For 13 crystals that contain lead we list here the minimum direct gaps, which were obtained from calculations with PW91, carried out in GPAW 26.7.0. The crystal structures used here had been relaxed beforehand with PBE. The column of mean atomic masses is derived from the formulae and does not depend on the calculations.

| crystal | structure | minimum direct gap (eV) | mean atomic mass (u) |
|---|---|---|---|
| SnPbB12 | P4/mmm | 0.8 | 32.55 |
| Cs2PbCl6 | Fm-3m | 1.4 | 76.19 |
| ZrPb2O6 | C222 | 1.5 | 66.85 |
| PbIBr | P4/nmm | 1.8 | 138.00 |
| TiSnPb2O6 | Pmm2 | 1.9 | 67.70 |
| HfSnPb2O6 | Pmm2 | 2.2 | 80.76 |
| HfTi2Pb3O9 | P-3m1 | 2.3 | 69.32 |
| ZrTiPb2O6 | R3m | 2.8 | 64.95 |
| ZrTiPb2O6 | I4mm | 2.8 | 64.95 |
| HfSnPb2O6 | R3m | 3.0 | 80.76 |
| LiLaHf3PbO9 | P3m1 | 3.6 | 68.83 |
| Ca3PbF8 | Cmmm | 5.1 | 39.95 |
| Sr3PbF8 | Cmmm | 5.3 | 51.84 |

If one sets the minimum direct gap against the mean atomic mass, no consistent pattern emerges for these crystals. Among these crystals the minimum direct gap is largest for Sr3PbF8, at 5.3 eV, and smallest for SnPbB12, at 0.8 eV.